Calculated densities of states near the Fermi level for crystals of space group R-3m

For 7 crystals of space group R-3m, the densities of states near the Fermi level were calculated with PW91 using Quantum ESPRESSO, and the table gives the results. All calculations use structures previously relaxed with PBEsol. The mean atomic mass comes from the chemical formula, not from the calculations.

```
crystal   mean atomic mass (u)  DOS within 0.2 eV of the Fermi level (states/eV per atom)
ZrHf                    134.86                                                      1.438
Si4C                     24.87                                                      0.150
CoPtO2                   71.50                                                      0.152
CuSbTe2                 110.13                                                      0.342
AuPd                    151.69                                                      0.621
AgSbTe2                 121.21                                                      0.271
LiSn2As2                 78.84                                                      0.306
```

Where the mean atomic mass is higher, the density of states near the Fermi level is usually higher too. The tendency fails for AuPd and ZrHf. Although AuPd has the higher mean atomic mass, 151.69 u against 134.86 u, its density of states near the Fermi level of 0.621 states/eV per atom is lower than the 1.438 states/eV per atom of ZrHf. Of all entries, ZrHf reaches the highest density of states near the Fermi level (1.438 states/eV per atom) and Si4C the lowest (0.150 states/eV per atom).